**A table of volume per atom and density for crystals that contain molybdenum**

I calculated the volume per atom and density of 9 crystals that contain molybdenum with MACE-MPA-0, using MACE 0.3.16, and the values are collected below.

```
crystal    structure  volume per atom (Å³)  density (g/cm³)
CrMoC2          R-3m                 9.347            7.638
WMo5C6          Amm2                10.281            9.901
NiMo3B3         Cmcm                10.286            8.740
MoB             Cmcm                10.394            8.528
Li5MoAs2N     P4/mmm                13.910            3.906
IrMo3          Pm-3n                15.226           13.089
WMo5            P2/m                15.727           11.677
TiMo2SnS8       C2/m                20.628            4.125
RbRuMoAs2      I-4m2                23.745            6.047
```

The volume per atom ranges from 9.347 Å³ for CrMoC2 to 23.745 Å³ for RbRuMoAs2. Knowing the volume per atom of a crystal here says little about its density. For reference, the density in g/cm³ equals 1.6605 times the mean atomic mass in u, divided by the volume per atom in Å³. Whether every crystal here can be made is not something these calculations show. Some of them exist only on paper.